We have now calculated the maximum gap near the Fermi level and defect formation energy for 9 point defects in crystals that contain germanium, using PBEsol in VASP 6.6.1, and the results are collected in the table.

<table>
<tr><th>crystal</th><th>crystal structure</th><th>defect</th><th>max. gap near the Fermi level (eV)</th><th>defect formation energy (eV)</th></tr>
<tr><td>Si2Ge</td><td>P3m1</td><td>Si-on-Ge antisite (site 2 of 4), cell of 36 atoms</td><td>0.4</td><td>0.01</td></tr>
<tr><td>Si7Ge</td><td>P-43m</td><td>Li interstitial, cell of 33 atoms</td><td>0.3</td><td>0.12</td></tr>
<tr><td>GeSiC2</td><td>P6_3mc</td><td>O interstitial, cell of 33 atoms</td><td>1.7</td><td>0.75</td></tr>
<tr><td>Ge3SnTe4</td><td>Cm</td><td>Sn vacancy, cell of 31 atoms</td><td>0.2</td><td>0.76</td></tr>
<tr><td>Si5GeC6</td><td>P3m1</td><td>C-on-Ge antisite, cell of 48 atoms</td><td>1.3</td><td>2.18</td></tr>
<tr><td>Si2GeN4</td><td>Cc</td><td>Ge-on-Si antisite (site 2 of 2), cell of 28 atoms</td><td>3.2</td><td>2.23</td></tr>
<tr><td>ScNbGe2O8</td><td>I-4</td><td>O vacancy (site 2 of 2), cell of 23 atoms</td><td>1.9</td><td>3.58</td></tr>
<tr><td>In2Ge2O7</td><td>Fd-3m</td><td>O vacancy (4-fold site), cell of 43 atoms</td><td>1.4</td><td>4.13</td></tr>
<tr><td>In2SiGeO7</td><td>Cm</td><td>In vacancy, cell of 32 atoms</td><td>2.1</td><td>9.57</td></tr>
</table>

At the top end of the maximum gap near the Fermi level column is the Ge-on-Si antisite in Si2GeN4 (3.2 eV), and at the bottom end is the Sn vacancy in Ge3SnTe4 (0.2 eV). Where the defect formation energy is higher, the maximum gap near the Fermi level is usually larger too. The Sn vacancy in Ge3SnTe4 and the Si-on-Ge antisite in Si2Ge go against this. The defect formation energy of the Sn vacancy in Ge3SnTe4 is higher (0.76 eV versus 0.01 eV), but its maximum gap near the Fermi level, 0.2 eV, is smaller than the 0.4 eV of the Si-on-Ge antisite in Si2Ge. The defect formation energy barely separates the O interstitial in GeSiC2 from the Sn vacancy in Ge3SnTe4, at 0.75 eV and 0.76 eV, while the maximum gap near the Fermi level does, at 1.7 eV and 0.2 eV. We treat the defects as neutral, with energies given for exchange of atoms with the pure elements.